Below are 7 crystals of space group P4/mmm. For each, heat capacity at 300 K, bulk modulus, Debye temperature and Grüneisen parameter were computed with PET-OMAD-S in UPET 0.3.1.

| crystal | isobaric heat capacity at 300 K (J/(K·mol of atoms)) | bulk modulus (GPa) | elastic Debye temperature (K) | Grüneisen parameter at 300 K |
|---|---|---|---|---|
| Sr2SeS | 24.4 | 49 | 286.75 | 1.380 |
| Sc2SbP | 23.5 | 85 | 371.87 | 1.507 |
| ZnNiAu2 | 24.8 | 159 | 251.72 | 2.301 |
| TaNbNi2 | 24.3 | 199 | 329.42 | 2.341 |
| TiZnIr2 | 24.0 | 230 | 305.21 | 2.347 |
| PdRu | 24.2 | 262 | 443.33 | 2.820 |
| LuTiN2 | 20.5 | 202 | 638.72 | 3.106 |

- Crystals with a higher heat capacity at 300 K tend to have a lower Debye temperature.
- TaNbNi2 and TiZnIr2 go against this. TaNbNi2 has the higher heat capacity at 300 K (24.3 J/(K·mol of atoms) against 24.0 J/(K·mol of atoms)) but the higher Debye temperature (329.42 K against 305.21 K).
- At the top for Debye temperature stands LuTiN2, with 638.72 K. At the bottom stands ZnNiAu2, with 251.72 K.